The table covers 9 crystals of space group Pm that contain oxygen. Its columns give the lattice parameter b and minimum optical phonon frequency, as calculated with PBEsol in VASP.

```
crystal    b (Å)  min. optical phonon at Γ (cm⁻¹)
KNaH2O2   3.8322                           -274.9
ZrMoO5    3.7630                           -240.2
CsNaH2O2  4.1171                           -213.6
RbNaH2O2  4.0139                           -167.2
TaNbO5    3.8557                           -161.0
WSnO5     3.7780                           -104.5
MgZn3O4   3.2562                             91.0
CdGeH2O4  3.0404                            112.5
Be3CdO4   2.8188                            113.8
```

Crystals with a larger lattice parameter b mostly have a lower minimum optical phonon frequency. TaNbO5 goes against this tendency when set beside ZrMoO5. Its lattice parameter b is larger (3.8557 Å against 3.7630 Å). Its minimum optical phonon frequency is higher (-161.0 cm⁻¹ against -240.2 cm⁻¹). The 3 crystals that contain sodium have a mean minimum optical phonon frequency of -218.6 cm⁻¹. The others have a mean of -31.4 cm⁻¹. The phonon frequencies are given in the table. Any negative entry is an imaginary frequency. Such a frequency indicates that the structure is not stable in this form.